**Table of volume per atom and formation energy for crystals of space group Cm that contain phosphorus**

This table reports the volume per atom and formation energy of 9 crystals of space group Cm that contain phosphorus, calculated with PET-OMat-S using UPET 0.3.1. As for the mean atomic mass, it is fixed by the formula and does not depend on the calculations.

```
crystal      volume per atom (Å³)  mean atomic mass (u)  formation energy (eV/atom)
In2B3P2N3                   11.90                 36.60                       −0.08
GaIn2As2P                   26.51                 80.03                       −0.26
Ga3As2P                     22.79                 65.00                       −0.35
Ga5As3P2                    22.58                 63.53                       −0.36
Cs4Sb3As2P                  46.30                107.77                       −0.40
Al2Ga3As4P                  23.09                 59.38                       −0.41
Al2Ga4As3P3                 22.25                 54.21                       −0.42
Al3Ga3As4P2                 22.68                 54.31                       −0.44
Nb2AsP                      17.01                 72.93                       −0.83
```

Across the table, the volume per atom ranges from 11.90 Å³ for In2B3P2N3 to 46.30 Å³ for Cs4Sb3As2P. Moving to entries with a larger volume per atom, one usually finds that the mean atomic mass is higher as well. One deviation concerns Al2Ga3As4P and Nb2AsP, where the volume per atom is larger for Al2Ga3As4P (23.09 Å³, compared with 17.01 Å³ for Nb2AsP) but the mean atomic mass of Al2Ga3As4P (59.38 u) is lower than that of Nb2AsP (72.93 u).